Bulk modulus and density computed for a set of crystals of two elements

This table collects calculated bulk modulus and density for 17 crystals of two elements, obtained with SevenNet-l3i5 in SevenNet 0.13.0.

| crystal | structure | bulk modulus (GPa) | density (g/cm³) |
|---|---|---|---|
| Ge3Sb4 | P31c | 22.39 | 5.3 |
| NaO3 | I4/mcm | 32.53 | 2.3 |
| SiGe9 | Imm2 | 65.45 | 4.8 |
| ZnS | zinc blende | 69.85 | 4.0 |
| SiGe3 | P-4m2 | 72.39 | 4.5 |
| SiGe | P3m1 | 78.30 | 3.8 |
| Sn3N4 | P31c | 106.77 | 5.6 |
| MgO | rock salt | 134.42 | 3.5 |
| ZnO | zinc blende | 135.87 | 5.5 |
| Zr3As4 | I-43d | 137.90 | 7.0 |
| ZrO2 | C2/m | 155.01 | 4.4 |
| NiPd | Fd-3m | 160.46 | 10.2 |
| Ni5Pt | C2/m | 209.68 | 11.4 |
| TiMo3 | Cmmm | 218.49 | 8.7 |
| Ni5Pd | P-6m2 | 221.67 | 9.4 |
| CuIr | R-3m | 244.16 | 15.6 |
| Co2O3 | R-3c | 436.72 | 6.0 |

Of all entries, Co2O3 has the highest bulk modulus (436.72 GPa) and Ge3Sb4 the lowest bulk modulus (22.39 GPa). In general, the density is higher where the bulk modulus is higher. MgO and Ge3Sb4 are one exception to this tendency: MgO has the higher bulk modulus (134.42 GPa against 22.39 GPa), yet its density is lower (3.5 g/cm³ against 5.3 g/cm³). For the 4 crystals that contain germanium, the mean bulk modulus is 59.63 GPa, against 174.12 GPa for the rest.